# Crystals of three elements: extinction coefficient at 193 nm, effective electron mass and formation energy

For 10 crystals of three elements, the extinction coefficient at 193 nm, effective electron mass and formation energy were calculated in VASP with r2SCAN+rVV10. The results are tabulated here.

| crystal | structure | extinction coefficient at 193 nm | electron mass (mₑ) | formation energy (eV/atom) |
|---|---|---|---|---|
| CsCdF3 | cubic perovskite | 0.174 | 0.42 | −2.778 |
| RbCdF3 | cubic perovskite | 0.232 | 0.44 | −2.744 |
| NaCdF3 | cubic perovskite | 0.405 | 0.49 | −2.487 |
| Lu2Ge2O5 | P-3m1 | 1.189 | 0.38 | −2.288 |
| PdGeO3 | C2/m | 1.271 | 1.31 | −1.251 |
| ScFeO3 | P4mm | 1.563 | 4.01 | −2.528 |
| In2Ge2O5 | P-3m1 | 1.580 | 0.20 | −1.205 |
| BiFeO3 | P4mm | 1.653 | 1.75 | −1.552 |
| Sc2Ge2O5 | P-3m1 | 1.675 | 0.59 | −2.312 |
| CaAg2S2 | P-3m1 | 1.689 | 0.20 | −1.073 |

In most cases, the formation energy is higher where the extinction coefficient at 193 nm is higher. One case against the trend: for Sc2Ge2O5 the extinction coefficient at 193 nm is 1.675 and the formation energy is −2.312 eV/atom, for PdGeO3 the extinction coefficient at 193 nm is 1.271 and the formation energy is −1.251 eV/atom. The higher extinction coefficient at 193 nm here comes with the lower formation energy. The highest extinction coefficient at 193 nm belongs to CaAg2S2, at 1.689. The lowest extinction coefficient at 193 nm belongs to CsCdF3, at 0.174. The extinction coefficient at 193 nm of Sc2Ge2O5 and of CaAg2S2 is almost equal, 1.675 against 1.689. The formation energy is not: −2.312 eV/atom against −1.073 eV/atom. Averaged over the 3 crystals that contain cadmium, the extinction coefficient at 193 nm is 0.270. Averaged over the others, it is 1.517.